**Mean nearest-neighbour distance, formation energy and density for a set of crystals of space group Fd-3m**

The table below lists the mean nearest-neighbour distance, formation energy and density of 11 crystals of space group Fd-3m, calculated with PBEsol in GPAW. The column for mean atomic mass needs no calculation, since it follows from the chemical formula.

```
crystal   mean nearest-neighbour distance (Å)  mean atomic mass (u)  formation energy (eV/atom)  density (g/cm³)
La2Ti2O7                                 2.06                 44.14                      −3.352            5.766
Ta2Cd2O7                                 2.05                 63.52                      −2.259            8.292
Ta2Sn2O7                                 2.07                 64.66                      −2.249            7.923
Pb2Bi2O7                                 2.22                 85.85                      −1.090            9.749
Zn3O4                                    1.96                 37.16                      −1.038            5.848
ZrTaC2                                   2.25                 74.05                      −0.862           10.474
TaNbC2                                   2.22                 74.47                      −0.664           11.272
Al3Te4                                   2.69                 84.48                      −0.308            5.094
In3Te4                                   2.87                122.12                      −0.204            6.087
Ti2Ge                                    2.52                 56.12                      −0.092            5.344
SnTe2                                    2.97                124.64                      −0.090            6.854
```

Among these crystals, SnTe2 has the largest mean nearest-neighbour distance, at 2.97 Å, and Zn3O4 the smallest, at 1.96 Å. Taken as a whole, the table shows a tendency for the formation energy to be higher in crystals whose mean nearest-neighbour distance is larger. Not every pair follows the pattern. For La2Ti2O7 and Zn3O4, the mean nearest-neighbour distances are 2.06 Å and 1.96 Å, so La2Ti2O7 has the larger mean nearest-neighbour distance, yet the formation energies are −3.352 eV/atom and −1.038 eV/atom, and the formation energy of La2Ti2O7 is the lower one.